This table holds the surface energy, work function and mean nearest-neighbour distance that I calculated for 11 films with (0001) faces. The calculations were done with PBE in VASP.

| crystal | crystal structure | film | surface energy (J/m²) | work function (eV) | mean nearest-neighbour distance (Å) |
|---|---|---|---|---|---|
| Te(0001) | P3_221 | 4.0 Å | 0.379 | 4.149 | 2.61 |
| Sc3Cd(0001) | P6_3/mmc | 13.0 Å | 1.168 | 3.668 | 3.14 |
| Al3Cu2(0001) | P-3m1 | 10.1 Å | 1.210 | 4.254 | 2.51 |
| Zr(0001) | hcp | 7.7 Å | 1.605 | 4.201 | 3.11 |
| Ni(0001) | hcp | 12.3 Å | 1.827 | 5.069 | 2.47 |
| Ti(0001) | hcp | 13.9 Å | 1.966 | 4.393 | 2.78 |
| MoSi2(0001) | P6_222 | 11.0 Å | 2.012 | 4.188 | 2.51 |
| Ir2Ru(0001) | CdI2 type | 20.1 Å | 2.020 | 5.274 | 2.68 |
| Co(0001) | hcp | 12.1 Å | 2.112 | 4.933 | 2.43 |
| Zr3N2(0001) | R-3c | 7.9 Å | 2.330 | 4.368 | 2.16 |
| RhRu2(0001) | CdI2 type | 13.2 Å | 2.842 | 5.215 | 2.65 |

In most cases I see a higher surface energy go along with a larger work function. This does not hold for Ni(0001) and Zr3N2(0001). Although Ni(0001) has the larger work function (5.069 eV against 4.368 eV), its surface energy of 1.827 J/m² is lower than that of Zr3N2(0001), 2.330 J/m². The largest value of work function in this set, 5.274 eV, is that of Ir2Ru(0001). The smallest, 3.668 eV, is that of Sc3Cd(0001). I obtain almost equal work functions for Te(0001) and MoSi2(0001), 4.149 eV and 4.188 eV, yet a surface energy of 0.379 J/m² for Te(0001) and 2.012 J/m² for MoSi2(0001).